Results for films that contain iodine: band gap and electron affinity

Calculated band gap and electron affinity (method AM05, code SIESTA) are tabulated for 6 films that contain iodine.

| crystal | crystal structure | film | band gap (eV) | electron affinity (eV) |
|---|---|---|---|---|
| BaIF(100) | P4/nmm | 13.8 Å | 4.19 | 0.745 |
| CsI(110) | – | 11 Å, Cs at the surface | 3.89 | 0.910 |
| CsRbI2(110) | – | 11 Å, Rb at the surface | 3.69 | 1.236 |
| CsKI2(110) | – | 11 Å, K at the surface | 3.61 | 1.433 |
| RbNaHI(110) | P4mm | 12.3 Å | 3.38 | 0.895 |
| CsTlI2(110) | – | 11 Å, Tl at the surface | 2.80 | 2.759 |

- Where the band gap is larger, the electron affinity is usually smaller.
- Compare CsRbI2(110) and RbNaHI(110): band gap 3.69 eV and 3.38 eV, electron affinity 1.236 eV and 0.895 eV. Despite the larger band gap, CsRbI2(110) has the larger electron affinity.
- BaIF(100) marks the upper end of the band gap range with 4.19 eV, and CsTlI2(110) the lower end with 2.80 eV.